**Table of elastic constant C44, mean nearest-neighbour distance, elastic constant C12 and maximum zone-centre phonon frequency without LO shift for crystals that contain silicon**

For 15 crystals that contain silicon, the elastic constant C44, mean nearest-neighbour distance, elastic constant C12 and maximum zone-centre phonon frequency without LO shift were calculated with PET-OMat-S in UPET and are given in the table.

| crystal | C44 (GPa) | mean nearest-neighbour distance (Å) | C12 (GPa) | max. phonon at Γ, no LO shift (cm⁻¹) |
|---|---|---|---|---|
| Ta2NbSiC2 (I4mm) | 52.2 | 2.2798 | 189.44 | 652.7 |
| NiIr3Si4 (R3) | 42.3 | 2.4219 | 180.27 | 366.2 |
| AlCo5Si4 (P4/mmm) | 91.5 | 2.3901 | 165.78 | 364.9 |
| Ti3Ir3Si2Ge (P-62m) | 83.4 | 2.5078 | 152.34 | 425.4 |
| VSiGe (I4mm) | 152.9 | 2.6018 | 151.30 | 309.5 |
| CoSi2 (fluorite) | 100.4 | 2.3197 | 139.68 | 341.9 |
| Ir2RuSi6 (I4/mmm) | 51.3 | 2.4641 | 129.12 | 353.2 |
| Ti3Pt3SiGe2 (P3m1) | 52.6 | 2.5606 | 120.09 | 321.6 |
| TiCo6Si2Ge4 (P-6m2) | 94.1 | 2.4112 | 94.14 | 434.6 |
| Lu2Pd2Si (P4/mbm) | 44.5 | 2.7368 | 88.02 | 184.4 |
| NaScNi4Si2 (P-6m2) | 26.2 | 2.4415 | 80.20 | 374.6 |
| HfSiC2 (P-4m2) | 4.1 | 2.0032 | 58.60 | 731.2 |
| CdCuAgSiTe4 (I-4) | 23.6 | 2.6441 | 36.23 | 332.1 |
| SiO2 (P3_221) | 55.3 | 1.6262 | 7.74 | 1134.1 |
| KAlSi (half-Heusler) | 0.1 | 2.9287 | 5.73 | 283.2 |

A maximum zone-centre phonon frequency without LO shift of 1134.1 cm⁻¹ is calculated for SiO2, the highest value in the table. The lowest, 184.4 cm⁻¹, belongs to Lu2Pd2Si. The mean nearest-neighbour distance mostly decreases as the maximum zone-centre phonon frequency without LO shift increases. This does not hold for Ti3Ir3Si2Ge and CoSi2. The maximum zone-centre phonon frequency without LO shift of Ti3Ir3Si2Ge is higher, 425.4 cm⁻¹ against 341.9 cm⁻¹, while its mean nearest-neighbour distance is larger, 2.5078 Å against 2.3197 Å.